### Point defects in crystals that contain oxygen: maximum atomic spin moment and maximum gap near the Fermi level

This table collects 6 point defects in crystals that contain oxygen together with their maximum atomic spin moment and maximum gap near the Fermi level. The values come from calculations with r2SCAN, run in VASP 6.6.1.

| crystal | crystal structure | defect | max. spin moment of an atom (μB) | max. gap near the Fermi level (eV) |
|---|---|---|---|---|
| Ba2NbFeO6 | Fm-3m | Sn-doped, cell of 40 atoms | 4.1 | 0.634 |
| Al2O3 | R-3c | Te-doped, cell of 40 atoms | 0.5 | 1.728 |
| Sc2Ti2O7 | C2/m | 16.7% Mg | 0.1 | 3.935 |
| SiGe3O8 | R-3 | Ga-doped, cell of 24 atoms | 0.1 | 2.463 |
| LaCuO2 | R-3m | 25% Cd | 0.2 | 1.470 |
| LaAlO3 | R-3c | 25% Ru | 0.8 | 1.834 |

The largest maximum gap near the Fermi level belongs to Sc2Ti2O7 with 16.7% Mg (3.935 eV), and the smallest to Sn-doped Ba2NbFeO6 (0.634 eV). There is a tendency here: a larger maximum atomic spin moment usually goes along with a smaller maximum gap near the Fermi level. Here is one case that does not fit: the maximum atomic spin moment is 0.8 μB for LaAlO3 with 25% Ru and 0.2 μB for LaCuO2 with 25% Cd, while the maximum gap near the Fermi level is 1.834 eV for LaAlO3 with 25% Ru and 1.470 eV for LaCuO2 with 25% Cd, so LaAlO3 with 25% Ru has the larger maximum gap near the Fermi level of the two.